**Formation energies of crystals that contain selenium**

We calculated formation energies for 13 crystals that contain selenium. The method was PBE+D3(BJ), and the program was GPAW. Unlike the other columns, the mean atomic mass follows from the formula and was not calculated.

```
crystal              mean atomic mass (u)  formation energy (eV/atom)
W3MoSe12 (P4)                        99.7                      -0.049
SnTeSe (P6_3mc)                     108.4                      -0.100
InSb3Te5Se (Cm)                     119.7                      -0.122
As4TeSe4O (Cm)                       75.9                      -0.172
VSbTe2Se2 (P2/m)                     97.6                      -0.279
WSnSe3S (P3m1)                       95.3                      -0.289
MoSnSe4 (P-6m2)                      88.4                      -0.295
Sn4TeSe6S (Cm)                       92.4                      -0.347
Ga2In2TeSeS2 (P31m)                  80.0                      -0.469
NbW3Se4S4 (R3m)                      90.7                      -0.828
Ta4Se7S (P3m1)                      109.1                      -0.861
HfPtSe2S2 (C2/m)                     99.3                      -0.895
ZrTaSe4 (C2/c)                       98.0                      -1.057
```

Knowing the mean atomic mass of a crystal here says little about its formation energy. For the 6 crystals that contain tellurium, the mean formation energy is -0.248 eV/atom. For the rest it is -0.611 eV/atom. The mean atomic mass hardly separates Sn4TeSe6S (92.4 u) from NbW3Se4S4 (90.7 u). The formation energy does, at -0.347 eV/atom and -0.828 eV/atom. The formation energy ranges from -1.057 eV/atom for ZrTaSe4 to -0.049 eV/atom for W3MoSe12.